Below are 6 point defects in crystals that contain antimony with their gap between filled and empty levels and defect formation energy, calculated with PBE+D3(BJ) using GPAW 26.7.0.

```
crystal      crystal structure                                             defect  gap between filled and empty levels (eV)  defect formation energy (eV)
BiSb3Te5Se                  Cm         Te vacancy (site 3 of 5), cell of 29 atoms                                      0.20                           1.6
BiSb3Te6                   R3m         Te vacancy (site 1 of 6), cell of 29 atoms                                      0.13                           1.6
BiSb3Te4S2                 R3m         S vacancy (next to 3 Sb), cell of 29 atoms                                      0.04                           1.7
SnBi2Sb2Te7              P-3m1                Sn-on-Bi antisite, cell of 36 atoms                                      0.00                           0.1
ScSb3Te6                   R3m         Te vacancy (site 3 of 6), cell of 29 atoms                                      0.00                           3.4
BiSb3Te3S3                  Cm  Bi-on-Te antisite (5-fold site), cell of 30 atoms                                      0.00                           0.7
```

There is no obvious link between the gap between filled and empty levels and the defect formation energy here. Defect energies refer to neutral defects, with atoms exchanged with the pure elements.